Ionisation energy, electron affinity and minimum direct gap for a set of films that contain oxygen

Calculated ionisation energy, electron affinity and minimum direct gap are given for 12 films that contain oxygen, using HSE06@PBE as implemented in GPAW 26.7.0. The structures used here come from relaxations with PBE.

```
crystal        crystal structure                    film  ionisation energy (eV)  electron affinity (eV)  minimum direct gap (eV)
SiO2(001)               P4_12_12                  12.4 Å                     9.5                   3.933                     5.59
CsNa2BO3(100)               Pmmn                   8.8 Å                     5.4                   2.034                     3.42
SnO2(100)                   Pbcn                   7.2 Å                     9.3                   6.616                     2.79
Ta2O5(010)                  Cmmm                   6.6 Å                     6.9                   3.111                     4.74
AlGaO3(0001)                 R-3                  17.9 Å                     7.9                   2.571                     5.30
ZrGeO4(001)               I4_1/a                   8.0 Å                     8.8                   3.320                     5.60
HfO2(010)                 P2_1/c                   5.2 Å                     5.1                   1.668                     3.46
GeSnO4(100)                 Cmmm                  13.1 Å                     9.3                   7.220                     2.13
MgO(110)               rock salt                   9.0 Å                     6.0                   2.408                     3.62
ZrO2(100)               I4_1/amd                   4.0 Å                     8.3                   2.358                     6.00
Cs2O(11-20)                    –  8 Å, Cs at the surface                     3.1                   1.264                     1.90
TaAlO4(110)               I4_1md                   4.6 Å                     9.3                   3.618                     5.67
```

We find the smallest electron affinity for Cs2O(11-20), 1.264 eV, and the largest for GeSnO4(100), 7.220 eV. Where the electron affinity is larger, the ionisation energy is usually higher too. Compared with ZrO2(100), Ta2O5(010) has a larger electron affinity (3.111 eV versus 2.358 eV) and yet a lower ionisation energy (6.9 eV versus 8.3 eV).